# The density, lattice parameter b and band gap of crystals of space group Pm that contain tellurium

Using PBE in GPAW, we obtain the density, lattice parameter b and band gap of 6 crystals of space group Pm that contain tellurium. The table below lists the results.

```
crystal        density (g/cm³)  b (Å)  band gap (eV)
Zn3GeTeSe2S              4.997   4.02          0.716
ScBiSb2Te4Se2            5.845   4.21          0.725
GaGeSnSb3Te8             6.372   4.22          0.000
In4Te2SeS                5.595   4.29          0.719
GeSnBiSb3Te8             6.652   4.37          0.000
Cd2Hg2TeSeS2             6.267   4.37          0.000
```

The lattice parameter b and the density largely go together: a larger lattice parameter b usually comes with a higher density. The tendency does not hold for In4Te2SeS and ScBiSb2Te4Se2. With 4.29 Å against 4.21 Å, In4Te2SeS has the larger lattice parameter b, yet its density is lower: 5.595 g/cm³ against 5.845 g/cm³.